Results for crystals of space group P1: transverse speed of sound, mean nearest-neighbour distance, formation energy and bulk modulus

Scope: 9 crystals of space group P1. Quantities: transverse speed of sound, mean nearest-neighbour distance, formation energy and bulk modulus. All were calculated with PET-OMAD-S in UPET.

```json
[
  {"crystal": "Mg2ZnCd2HgTe6", "transverse speed of sound (km/s)": 1.545, "mean nearest-neighbour distance (Å)": 2.73, "formation energy (eV/atom)": -0.4831, "bulk modulus (GPa)": 39.2},
  {"crystal": "Al3Ga2InSb6", "transverse speed of sound (km/s)": 2.237, "mean nearest-neighbour distance (Å)": 2.66, "formation energy (eV/atom)": -0.1040, "bulk modulus (GPa)": 48.8},
  {"crystal": "Si5GeSn2", "transverse speed of sound (km/s)": 2.978, "mean nearest-neighbour distance (Å)": 2.41, "formation energy (eV/atom)": 0.1009, "bulk modulus (GPa)": 67.7},
  {"crystal": "Si22GeSn", "transverse speed of sound (km/s)": 4.145, "mean nearest-neighbour distance (Å)": 2.36, "formation energy (eV/atom)": 0.0234, "bulk modulus (GPa)": 83.6},
  {"crystal": "Cu2HgPbSeS3", "transverse speed of sound (km/s)": 1.564, "mean nearest-neighbour distance (Å)": 2.35, "formation energy (eV/atom)": -0.2192, "bulk modulus (GPa)": 61.1},
  {"crystal": "CuAg3Ge2S6", "transverse speed of sound (km/s)": 1.869, "mean nearest-neighbour distance (Å)": 2.29, "formation energy (eV/atom)": -0.2546, "bulk modulus (GPa)": 64.4},
  {"crystal": "Cu3AgGe2S6", "transverse speed of sound (km/s)": 2.285, "mean nearest-neighbour distance (Å)": 2.25, "formation energy (eV/atom)": -0.3275, "bulk modulus (GPa)": 77.2},
  {"crystal": "Si8Ge2SnC", "transverse speed of sound (km/s)": 3.689, "mean nearest-neighbour distance (Å)": 2.20, "formation energy (eV/atom)": 0.1592, "bulk modulus (GPa)": 87.9},
  {"crystal": "ZrHf2Si3N8", "transverse speed of sound (km/s)": 3.283, "mean nearest-neighbour distance (Å)": 1.80, "formation energy (eV/atom)": -1.2654, "bulk modulus (GPa)": 150.0}
]
```

Sorting by bulk modulus roughly sorts by transverse speed of sound too. A higher bulk modulus mostly means a higher transverse speed of sound. An exception: ZrHf2Si3N8 has a higher bulk modulus than Si22GeSn (150.0 GPa, 83.6 GPa), but a lower transverse speed of sound (3.283 km/s, 4.145 km/s).

Mean bulk modulus: 97.3 GPa for the 4 crystals that contain silicon, 58.1 GPa for the rest. The bulk modulus of ZrHf2Si3N8 is the highest in the set (150.0 GPa). The bulk modulus of Mg2ZnCd2HgTe6 is the lowest (39.2 GPa).

The calculations say nothing about whether all these crystals can be made. Some exist only on paper.